We consider here 17 crystals that contain cadmium, whose band gap, effective electron mass and effective hole mass were computed with mBJ in VASP 6.6.1 and are listed in the table that follows. The calculations start from structures that had been relaxed with PBE. The mean atomic mass depends only on the formula and is therefore not a calculated quantity.

```
crystal       structure  band gap (eV)  mean atomic mass (u)  electron mass (mₑ)  hole mass (mₑ)
Sr2CdP2            Ibam            1.7                 69.92                1.18            0.50
HfCd2SnO6            R3            3.2                 61.80                0.39            1.82
MgZn4CdO6            Cm            2.5                 41.19                0.36            1.16
Zn6CdO7            Imm2            2.1                 44.05                0.32            0.90
Mg3Zn4CdS8           Pm            3.7                 43.96                0.31            0.85
Mg2ZnCdS4         I-42m            3.7                 44.33                0.30            0.73
BeCd2SeS2          P3m1            2.1                 62.82                0.25            0.52
Mg3Zn4CdSe8          Pm            2.8                 67.41                0.22            0.59
Mg2Cd3Te4Se         R3m            1.6                 97.52                0.20            0.46
Zn4CdSe4S          Imm2            2.6                 72.19                0.20            0.44
Mg3Zn4CdTe8          Pm            2.3                 91.73                0.20            0.47
Cd5HgTeSe2S3         Pm            1.2                 95.36                0.18            0.44
Cd5Te3Se2         I-4m2            1.6                110.28                0.15            0.34
Zn3Cd4Te7          Imm2            1.8                109.93                0.15            0.37
ZnCd2Te3             Cm            1.7                112.17                0.15            0.32
Zn2CdHgSe4         P3m1            1.3                 94.96                0.15            0.43
RbCd2AsSe         I-4m2            0.5                 92.84                0.11            0.17
```

Of the crystals in the table, Sr2CdP2 has the largest effective electron mass, at 1.18 mₑ, and RbCd2AsSe the smallest, at 0.11 mₑ. The effective electron mass and the effective hole mass broadly rise together: where the one is larger, the other is usually larger as well. The tendency does not hold for Sr2CdP2 and Mg3Zn4CdS8. Although the effective electron mass of Sr2CdP2 is larger (1.18 mₑ as against 0.31 mₑ), its effective hole mass of 0.50 mₑ is smaller than the 0.85 mₑ of Mg3Zn4CdS8. In the series Mg3Zn4CdS8 0.31 mₑ, Mg3Zn4CdSe8 0.22 mₑ, Mg3Zn4CdTe8 0.20 mₑ, only one element changes, moving down a group of the periodic table, and the effective electron mass falls at each step.